### Calculated elastic constant C13 and mean nearest-neighbour distance for crystals that contain selenium

Using UPET 0.3.1 with PET-OMat-S, the elastic constant C13 and mean nearest-neighbour distance were calculated for 8 crystals that contain selenium. The table below shows what came out.

```
crystal,structure,C13 (GPa),mean nearest-neighbour distance (Å)
Ni3SeS,R32,66.18,2.274
Zn8Se3S5,P3m1,34.95,2.380
SnPbSeO2,P4/mmm,29.03,2.386
Mn3RuSe8,R-3,82.78,2.411
PtSe,P4_2/mmc,99.58,2.460
Fe5CoSe6,P-3m1,76.06,2.540
HgCdSe2,P-4m2,37.12,2.696
InAgSeS,R3m,44.49,2.755
```

If we compare the mean nearest-neighbour distance with the elastic constant C13, no clear pattern appears. Knowing one of them here does not tell us much about the other.